# Computed ionisation energy and electron affinity across films with (100) faces

This entry collects 8 films with (100) faces. For each one, the ionisation energy and electron affinity were calculated with PBE, and the runs were done in SIESTA 5.4.2. Be aware that the structures were not relaxed with the same method. The relaxation was done earlier with PBEsol.

| crystal | crystal structure | film | ionisation energy (eV) | electron affinity (eV) |
|---|---|---|---|---|
| CsCNO(100) | Pnma | 11.7 Å | 5.7 | 0.92 |
| LaClO(100) | P4/nmm | 10.2 Å | 5.3 | 1.19 |
| SiGe(100) | Imm2 | 3.9 Å, H-capped | 5.0 | 2.80 |
| NbBiTe4(100) | Pmn2_1 | 3.8 Å | 5.3 | 3.83 |
| Si3Ge2C(100) | Imm2 | 3.6 Å | 4.9 | 4.09 |
| LaSbTe(100) | P4/nmm | 4.4 Å | 4.7 | 4.60 |
| Ag2GeO3(100) | Pmmn | 6.1 Å | 5.3 | 5.10 |
| GeSnO4(100) | Pmn2_1 | 4.6 Å | 6.6 | 6.47 |

At 6.6 eV, GeSnO4(100) tops the table in ionisation energy, while LaSbTe(100) sits at the bottom with 4.7 eV. There is no clear trend linking the ionisation energy to the electron affinity in this set. If you separate out the 4 crystals that contain oxygen, their mean ionisation energy comes to 5.7 eV. The remaining crystals have a mean of 5.0 eV.